# Crystals of three elements and their calculated Poisson's ratio, density, Young's modulus and transverse speed of sound

The table lists the Poisson's ratio, density, Young's modulus and transverse speed of sound of 7 crystals of three elements, calculated with rigid-ion Morse in LAMMPS 22 Jul 2025.

| crystal | structure | Poisson's ratio | density (g/cm³) | Young's modulus (GPa) | transverse speed of sound (km/s) |
|---|---|---|---|---|---|
| ZrSnO4 | P2_1/c | 0.27 | 6.67 | 350.24 | 4.55 |
| ZnNi3O4 | Pm-3m | 0.25 | 6.92 | 290.99 | 4.10 |
| Mg3ZnO4 | Pm-3m | 0.25 | 4.46 | 258.80 | 4.82 |
| ZrTi3O8 | C222 | 0.36 | 4.13 | 158.85 | 3.76 |
| SrZn2O3 | Immm | 0.29 | 6.11 | 154.64 | 3.13 |
| CaZrO3 | Cm | 0.35 | 4.46 | 98.47 | 2.86 |
| SnSiO4 | P6_3mc | 0.39 | 2.59 | 65.47 | 3.02 |

In most cases, the density is lower where the Poisson's ratio is higher. ZrSnO4 and Mg3ZnO4 depart from this tendency. ZrSnO4 has the higher Poisson's ratio (0.27 against 0.25), yet its density (6.67 g/cm³) is higher than that of Mg3ZnO4 (4.46 g/cm³).